The following values of minimum optical phonon frequency, maximum zone-centre phonon frequency without LO shift and formation energy were calculated for 9 crystals that contain nitrogen with PBEsol, using VASP. The mean atomic mass is derived from the formula of each crystal and is not a calculated quantity.

```
crystal    structure  min. optical phonon at Γ (cm⁻¹)  mean atomic mass (u)  max. phonon at Γ, no LO shift (cm⁻¹)  formation energy (eV/atom)
Na4BN2Cl      P4/mmm                             89.8                  20.8                                1629.5                      -0.700
Ti2VCN2       I4/mmm                            227.2                  31.1                                 695.0                      -1.460
Al4SbAsN2      P-42m                            108.9                  41.6                                 676.7                      -0.483
TiRuCN           R3m                            140.1                  43.7                                 634.2                      -0.491
Y2GaInN4         R3m                             30.0                  52.3                                 587.3                      -0.889
Lu5Y2GaN8     P4/mmm                           -202.3                  77.2                                 569.4                      -1.651
TaVN          P4/nmm                            108.9                  82.0                                 565.7                      -1.005
Ti2SnBrN3     P4/mmm                             73.5                  48.1                                 522.3                      -0.768
Ba2IN           R-3m                             51.1                 103.9                                 332.0                      -1.161
```

In most cases, a higher maximum zone-centre phonon frequency without LO shift goes with a lower mean atomic mass. Lu5Y2GaN8 and Ti2SnBrN3 run against this tendency: Lu5Y2GaN8 has the higher maximum zone-centre phonon frequency without LO shift (569.4 cm⁻¹ against 522.3 cm⁻¹), yet its mean atomic mass is higher (77.2 u against 48.1 u). At 1629.5 cm⁻¹, the maximum zone-centre phonon frequency without LO shift of Na4BN2Cl is the highest in the set. That of Ba2IN, 332.0 cm⁻¹, is the lowest. Imaginary phonon frequencies appear in the table as negative values. Their presence means that the structure is not stable in this form.